**Table of formation energy and volume per atom for crystals that contain lanthanum**

Listed are 11 crystals that contain lanthanum. For each, formation energy and volume per atom were calculated with r2SCAN, using GPAW.

| crystal | structure | formation energy (eV/atom) | volume per atom (Å³) |
|---|---|---|---|
| LaAlO3 | cubic perovskite | −3.590 | 10.92 |
| LaCrTeO6 | P-31c | −2.385 | 13.35 |
| LaLuRu6Si4 | P6/mmm | −0.642 | 16.26 |
| LaPt2 | cubic Laves | −1.145 | 20.05 |
| LaYRh2As2 | Imm2 | −1.248 | 21.06 |
| Li2LaSn | Heusler | −0.547 | 21.78 |
| Li2LaIn | Heusler | −0.409 | 22.66 |
| LaAu2 | P6/mmm | −0.889 | 24.51 |
| BaLaAuSi3 | Amm2 | −0.670 | 24.58 |
| LaSn3 | Cu3Au type | −0.557 | 27.62 |
| LaAg | CsCl type | −0.269 | 27.83 |

Volume per atom: maximum 27.83 Å³ for LaAg, minimum 10.92 Å³ for LaAlO3. Formation energy and volume per atom tend to rise together across the table. The tendency does not hold for Li2LaSn compared with BaLaAuSi3. Although Li2LaSn has the higher formation energy (−0.547 eV/atom, against −0.670 eV/atom for BaLaAuSi3), its volume per atom of 21.78 Å³ is smaller than the 24.58 Å³ of BaLaAuSi3. Likewise, LaLuRu6Si4 (formation energy −0.642 eV/atom, volume per atom 16.26 Å³) and LaYRh2As2 (formation energy −1.248 eV/atom, volume per atom 21.06 Å³) do not follow the tendency: LaLuRu6Si4 has the higher formation energy, but its volume per atom is smaller.